Computed change in volume per atom and distance to the site's neighbours of point defects in crystals that contain carbon

MACE-MPA-0 calculations in MACE gave the change in volume per atom and distance to the site's neighbours listed here for 13 point defects in crystals that contain carbon.

```json
[
  {"crystal": "ZrTaCN", "crystal structure": "P4/mmm", "defect": "O-doped, cell of 32 atoms", "change in volume (%)": 0.2, "mean distance to neighbours (Å)": 2.306},
  {"crystal": "Nb2AlC", "crystal structure": "P6_3/mmc", "defect": "Si-doped, −0.75% biaxial strain in the (0001) plane, cell of 32 atoms", "change in volume (%)": -0.9, "mean distance to neighbours (Å)": 2.948},
  {"crystal": "HfNbCN", "crystal structure": "P3m1", "defect": "25% W", "change in volume (%)": -1.0, "mean distance to neighbours (Å)": 2.218},
  {"crystal": "NbSiC2", "crystal structure": "P3m1", "defect": "12.5% Ga", "change in volume (%)": 1.5, "mean distance to neighbours (Å)": 2.055},
  {"crystal": "HfTi3C2N2", "crystal structure": "Pmmm", "defect": "25% O", "change in volume (%)": 0.3, "mean distance to neighbours (Å)": 2.269},
  {"crystal": "Al4C3", "crystal structure": "R-3m", "defect": "Pb-doped, cell of 28 atoms", "change in volume (%)": 4.5, "mean distance to neighbours (Å)": 2.143},
  {"crystal": "MgAl2C2", "crystal structure": "P-3m1", "defect": "Cu-doped, cell of 45 atoms", "change in volume (%)": 0.8, "mean distance to neighbours (Å)": 2.689},
  {"crystal": "Si4SnC5", "crystal structure": "Cm", "defect": "Sb-doped, cell of 50 atoms", "change in volume (%)": 0.2, "mean distance to neighbours (Å)": 2.154},
  {"crystal": "TaSiC2", "crystal structure": "P6_3mc", "defect": "Cr-doped, cell of 32 atoms", "change in volume (%)": -2.3, "mean distance to neighbours (Å)": 1.939},
  {"crystal": "Nb2CS", "crystal structure": "P6_3/mmc", "defect": "O-doped, cell of 32 atoms", "change in volume (%)": -0.2, "mean distance to neighbours (Å)": 2.214},
  {"crystal": "HfSi4C5", "crystal structure": "I-4", "defect": "B-doped, cell of 40 atoms", "change in volume (%)": 0.5, "mean distance to neighbours (Å)": 2.027},
  {"crystal": "Al3InC3", "crystal structure": "P-6m2", "defect": "Pb-doped, cell of 28 atoms", "change in volume (%)": 0.6, "mean distance to neighbours (Å)": 2.142},
  {"crystal": "Y8C3N", "crystal structure": "R-3m", "defect": "3.12% Hf", "change in volume (%)": -1.1, "mean distance to neighbours (Å)": 2.197}
]
```

- In this set, change in volume per atom and distance to the site's neighbours appeared unrelated.
- A mean distance to the site's neighbours of 2.481 Å was found for the 4 crystals that contain aluminium, and of 2.153 Å for the others.
- The largest distance to the site's neighbours was found for Si-doped Nb2AlC, at 2.948 Å. The smallest distance to the site's neighbours was that of Cr-doped TaSiC2, at 1.939 Å.